**Computed defect formation energy, gap between filled and empty levels and outward shift of the neighbours for point defects in crystals that contain nitrogen**

The defect formation energy, gap between filled and empty levels and outward shift of the neighbours of 10 point defects in crystals that contain nitrogen are listed in the table below. All values were calculated at the PBE level with the unnamed plane-wave code.

```json
[
  {"crystal": "ScAl3N4", "crystal structure": "Pm-3m", "defect": "N vacancy (next to 4 Al and 2 Sc), cell of 31 atoms", "defect formation energy (eV)": 4.015, "gap between filled and empty levels (eV)": 0.00, "mean outward shift of neighbours (Å)": 0.0},
  {"crystal": "Sc2GaN3", "crystal structure": "P3m1", "defect": "Ga-on-Sc antisite (site 2 of 4), cell of 36 atoms", "defect formation energy (eV)": 2.725, "gap between filled and empty levels (eV)": 2.03, "mean outward shift of neighbours (Å)": -0.1},
  {"crystal": "Si3N4", "crystal structure": "I-43d", "defect": "Si-on-N antisite, cell of 28 atoms", "defect formation energy (eV)": 5.750, "gap between filled and empty levels (eV)": 0.37, "mean outward shift of neighbours (Å)": 0.3},
  {"crystal": "Al3Ga5N8", "crystal structure": "P3m1", "defect": "Al-on-Ga antisite (site 5 of 5), cell of 48 atoms", "defect formation energy (eV)": -1.872, "gap between filled and empty levels (eV)": 2.31, "mean outward shift of neighbours (Å)": -0.1},
  {"crystal": "Si3Ge3N8", "crystal structure": "Cc", "defect": "N vacancy (site 8 of 8), cell of 27 atoms", "defect formation energy (eV)": 4.142, "gap between filled and empty levels (eV)": 0.00, "mean outward shift of neighbours (Å)": -0.1},
  {"crystal": "InAlN2", "crystal structure": "I-42d", "defect": "Al-on-In antisite, cell of 32 atoms", "defect formation energy (eV)": -2.442, "gap between filled and empty levels (eV)": 1.42, "mean outward shift of neighbours (Å)": -0.2},
  {"crystal": "Sc2Al2InN5", "crystal structure": "Cm", "defect": "Al vacancy (6-fold site), cell of 29 atoms", "defect formation energy (eV)": 6.912, "gap between filled and empty levels (eV)": 0.00, "mean outward shift of neighbours (Å)": 0.2},
  {"crystal": "Y2Sc2InN5", "crystal structure": "C2/m", "defect": "Y-on-Sc antisite, cell of 30 atoms", "defect formation energy (eV)": 0.418, "gap between filled and empty levels (eV)": 0.75, "mean outward shift of neighbours (Å)": 0.1},
  {"crystal": "AlGaIn2N4", "crystal structure": "Pm", "defect": "In-on-Ga antisite, cell of 32 atoms", "defect formation energy (eV)": 1.327, "gap between filled and empty levels (eV)": 0.77, "mean outward shift of neighbours (Å)": 0.2},
  {"crystal": "Sc4AlN5", "crystal structure": "R-3m", "defect": "N vacancy (site 3 of 3), cell of 39 atoms", "defect formation energy (eV)": 3.479, "gap between filled and empty levels (eV)": 0.00, "mean outward shift of neighbours (Å)": 0.1}
]
```

A mean gap between filled and empty levels of 1.70 eV is obtained for the 3 crystals that contain gallium, and one of 0.36 eV for the remaining crystals. On the whole, crystals with a larger gap between filled and empty levels are found to have a lower defect formation energy. A deviation is observed for the Si-on-N antisite in Si3N4 compared with the N vacancy in Sc4AlN5. Its gap between filled and empty levels is larger (0.37 eV against 0.00 eV), but its defect formation energy (5.750 eV) is higher than that of the N vacancy in Sc4AlN5 (3.479 eV).

All defects are neutral, and their energies refer to atoms exchanged with the pure elements.